# Formation energy and transverse speed of sound of crystals of three elements

Using the unnamed code and r2SCAN, we calculated the formation energy and transverse speed of sound of 10 crystals of three elements, and the table that follows lists them for each crystal.

| crystal | structure | formation energy (eV/atom) | transverse speed of sound (km/s) |
|---|---|---|---|
| Al3CoCu | P3m1 | -0.387 | 4.382 |
| ZrHfO4 | I-4m2 | -3.734 | 2.646 |
| Hf2CN | P4/mmm | -1.585 | 3.920 |
| VNi4Mo | Pmmn | -0.142 | 3.329 |
| FeCu3Se4 | P-43m | -0.293 | 1.784 |
| Ge3Se2S | Immm | -0.136 | 2.996 |
| Si7Ge4C | Cm | 0.187 | 4.280 |
| TiAl2Cu | P-6m2 | -0.259 | 4.097 |
| Th2InH4 | I4/mcm | -0.558 | 2.560 |
| WMo2Si6 | C222 | -0.377 | 4.685 |

The formation energy is highest for Si7Ge4C, at 0.187 eV/atom, and lowest for ZrHfO4, at -3.734 eV/atom. Knowing the transverse speed of sound of a crystal here tells you little about its formation energy, since the two show no clear connection.